I used VASP with rev-vdW-DF2 to calculate the distance to the site's neighbours and substitution energy of 16 arsenic-doped crystals that contain selenium, and the table lists the results.

| crystal | crystal structure | defect | mean distance to neighbours (Å) | substitution energy (eV) |
|---|---|---|---|---|
| SnBiSbSe4 | R3m | As-doped, cell of 28 atoms | 2.98 | 0.925 |
| Sb4Te5Se | R3m | As-doped, cell of 40 atoms | 2.83 | 0.697 |
| SnPbSeS | P3m1 | As-doped, cell of 36 atoms | 2.81 | 1.081 |
| Ge2SnTe2Se | P3m1 | As-doped, cell of 24 atoms | 2.81 | 0.864 |
| Sn2SeS3 | P3m1 | As-doped, cell of 36 atoms | 2.71 | 1.969 |
| ZrPtSe2S2 | P3m1 | As-doped, cell of 24 atoms | 2.69 | 2.169 |
| ZrHf3Se8 | P2/m | As-doped, cell of 24 atoms | 2.66 | 1.921 |
| PtMoTeSe3 | P3m1 | As-doped, cell of 24 atoms | 2.58 | 0.336 |
| WMoSe2S2 | P-6m2 | As-doped, cell of 24 atoms | 2.57 | 1.581 |
| TaMoSe3S | P3m1 | As-doped, cell of 24 atoms | 2.56 | 1.719 |
| TiSe2 | CdI2 type | As-doped, cell of 27 atoms | 2.56 | 1.419 |
| NbMo3Se8 | P-6m2 | As-doped, cell of 36 atoms | 2.55 | 1.427 |
| Pt3Te2Se2S2 | P3m1 | As-doped, cell of 36 atoms | 2.55 | 0.178 |
| WSe2 | P6_3/mmc | As-doped, cell of 24 atoms | 2.54 | 1.502 |
| MoTeSe | P-3m1 | As-doped, cell of 24 atoms | 2.54 | 1.196 |
| Ti2TeSe3 | P3m1 | As-doped, cell of 24 atoms | 2.52 | 1.415 |

Among these crystals, the distance to the site's neighbours reaches its maximum of 2.98 Å for As-doped SnBiSbSe4 and its minimum of 2.52 Å for As-doped Ti2TeSe3. Across this set, the substitution energy gives no reliable indication of the distance to the site's neighbours.